The table lists the ionisation energy, surface energy and band gap of 10 films with (001) faces that contain chlorine, as calculated with PBE in VASP 6.6.1.

```
crystal       crystal structure    film  ionisation energy (eV)  surface energy (J/m²)  band gap (eV)
KClO4(001)                 Pnma  11.2 Å                   7.365                  0.097            5.4
AgCl(001)             rock salt  11.2 Å                   5.618                  0.121            1.1
CsAgCl2(001)               Cmcm   8.7 Å                   5.459                  0.112            2.7
Rb5H4Cl(001)             I4/mmm  12.4 Å                   3.619                  0.092            2.8
Cd2P3Cl(001)               C2/c  11.3 Å                   5.141                  0.616            0.2
K3BrCl2(001)               Immm  13.8 Å                   5.637                  0.267            4.2
CsClO4(001)               F-43m   8.1 Å                   7.076                  0.050            5.3
TlCl(001)             rock salt  16.3 Å                   5.476                  0.067            2.7
LiCl(001)             rock salt  15.4 Å                   7.101                  0.123            5.9
CsCl(001)             rock salt   3.5 Å                   5.618                  0.100            4.4
```

When the crystals are compared by band gap, those with the larger values are mostly found to have a higher ionisation energy too. Rb5H4Cl(001) and AgCl(001) go against this. Although the band gap of Rb5H4Cl(001) (2.8 eV) is larger than that of AgCl(001) (1.1 eV), a lower ionisation energy is obtained for Rb5H4Cl(001): 3.619 eV against 5.618 eV.